## Computed change in volume per atom and distance to the site's neighbours for point defects in crystals that contain oxygen

Listed below are the change in volume per atom and distance to the site's neighbours of 14 point defects in crystals that contain oxygen, as calculated with PBEsol using VASP 6.6.1.

<table>
<tr><th>crystal</th><th>crystal structure</th><th>defect</th><th>change in volume (%)</th><th>mean distance to neighbours (Å)</th></tr>
<tr><td>RuO2</td><td>rutile</td><td>12.5% N</td><td>0.674</td><td>1.8863</td></tr>
<tr><td>ZnBe3O4</td><td>I-42m</td><td>Li-doped, +0.5% biaxial strain in the (001) plane, cell of 40 atoms</td><td>1.947</td><td>1.8620</td></tr>
<tr><td>Mg2SiGeO6</td><td>R3</td><td>Ga-doped, cell of 40 atoms</td><td>1.904</td><td>2.2021</td></tr>
<tr><td>Sr2ZrTiO6</td><td>I4/m</td><td>Ca-doped, cell of 40 atoms</td><td>-0.709</td><td>2.8059</td></tr>
<tr><td>ScGaO3</td><td>C2/m</td><td>8.33% N</td><td>1.011</td><td>2.0295</td></tr>
<tr><td>Rb3CuO2</td><td>P2_1/c</td><td>K-doped, cell of 24 atoms</td><td>-0.774</td><td>2.7872</td></tr>
<tr><td>ZnCdO2</td><td>P3m1</td><td>Fe-doped, −0.75% biaxial strain in the (0001) plane, cell of 36 atoms</td><td>0.312</td><td>1.9174</td></tr>
<tr><td>BaSrTi2O6</td><td>R3m</td><td>8.33% N</td><td>0.607</td><td>1.9925</td></tr>
<tr><td>MgO</td><td>rock salt</td><td>6.25% Au</td><td>3.552</td><td>2.2641</td></tr>
<tr><td>SrCaTi2O6</td><td>I-42m</td><td>8.33% Cl</td><td>6.223</td><td>2.3048</td></tr>
<tr><td>Ta2O5</td><td>Pmmn</td><td>10% F</td><td>1.709</td><td>2.1394</td></tr>
<tr><td>TiO2</td><td>rutile</td><td>12.5% In, +1.2% biaxial strain in the (001) plane</td><td>2.087</td><td>2.1297</td></tr>
<tr><td>MgZnSiO4</td><td>I2_12_12_1</td><td>In-doped, cell of 28 atoms</td><td>3.815</td><td>2.1821</td></tr>
<tr><td>MgZnO2</td><td>P3m1</td><td>5.56% N</td><td>0.116</td><td>1.9649</td></tr>
</table>

The distance to the site's neighbours is largest for Ca-doped Sr2ZrTiO6 (2.8059 Å) and smallest for Li-doped ZnBe3O4 (1.8620 Å). For the crystals in the table, the distance to the site's neighbours gives no clear indication of the change in volume per atom.